Using GFN1-xTB as implemented in tblite, we computed the shear modulus, longitudinal speed of sound and Debye temperature of 14 crystals that contain niobium, and the table shows them side by side.

| crystal | structure | shear modulus (GPa) | longitudinal speed of sound (km/s) | elastic Debye temperature (K) |
|---|---|---|---|---|
| NbW6 | C2/m | 143.0 | 5.36 | 376.6 |
| NbW6 | Fmmm | 134.3 | 5.24 | 366.3 |
| NbSi5C6 | P3m1 | 99.7 | 9.34 | 766.5 |
| NbSi3C4 | P-4m2 | 81.3 | 8.44 | 662.5 |
| Nb7Au | Im-3m | 49.2 | 4.36 | 284.9 |
| Nb2Mo2SeS5 | Pm | 45.2 | 4.72 | 352.9 |
| TaNb6 | I4/mmm | 42.1 | 4.22 | 266.8 |
| Nb7V | I4/mmm | 41.6 | 4.64 | 288.7 |
| Nb2Mo2Se3S3 | Pm | 39.8 | 4.26 | 310.9 |
| Nb2Mo2Se5S | Pm | 39.6 | 4.07 | 293.4 |
| NbSi3Ge2C2 | Cm | 38.3 | 5.57 | 383.8 |
| Nb5S4 | I4/m | 31.6 | 4.10 | 287.3 |
| Nb4Se3 | R-3m | 20.4 | 3.12 | 204.1 |
| NbSi3Ge3C | R3m | 15.2 | 3.78 | 231.4 |

Sorting the table by longitudinal speed of sound reveals a broad trend: crystals with a higher longitudinal speed of sound mostly have a higher shear modulus too. NbSi3Ge2C2 and Nb7Au do not fit the pattern. The longitudinal speed of sound of NbSi3Ge2C2, 5.57 km/s, is higher than that of Nb7Au, 4.36 km/s, but its shear modulus is lower: 38.3 GPa versus 49.2 GPa. Of all the crystals listed, NbW6 (C2/m) has the highest shear modulus (143.0 GPa) and NbSi3Ge3C the lowest shear modulus (15.2 GPa).